We start from a table of 12 crystals of space group P-6m2. The columns give the density of states near the Fermi level and Fermi velocity, which were obtained from AM05 calculations run in Elk. The structures used here were relaxed beforehand with PBEsol. The mean atomic mass listed here follows from the formula and does not depend on the calculations.

\begin{tabular}{lrrr}
\hline
crystal & DOS within 0.2 eV of the Fermi level (states/eV per atom) & mean Fermi velocity (×10⁵ m/s) & mean atomic mass (u) \\
\hline
TiNbN2 & 0.6 & 2.5 & 42 \\
SrAlGa & 0.5 & 4.8 & 61 \\
Cu2TeSe & 0.5 & 7.0 & 83 \\
TaMoC2 & 0.4 & 5.8 & 75 \\
TaNbC2 & 0.4 & 6.3 & 74 \\
SrAlSi & 0.4 & 5.8 & 48 \\
SrAlGe & 0.4 & 6.0 & 62 \\
SrAlSn & 0.4 & 6.6 & 78 \\
TiMoN2 & 0.3 & 2.1 & 43 \\
Be3Al & 0.3 & 8.2 & 14 \\
Be3In & 0.3 & 8.1 & 35 \\
TiWN2 & 0.2 & 2.4 & 65 \\
\hline
\end{tabular}

The highest Fermi velocity in the table belongs to Be3Al (8.2 ×10⁵ m/s). The lowest belongs to TiMoN2 (2.1 ×10⁵ m/s). Plotting Fermi velocity against density of states near the Fermi level for this table would show a scatter without a clear trend. A simple case is SrAlSi 5.8 ×10⁵ m/s, SrAlGe 6.0 ×10⁵ m/s, SrAlSn 6.6 ×10⁵ m/s. Moving down the group, the Fermi velocity increases at every step.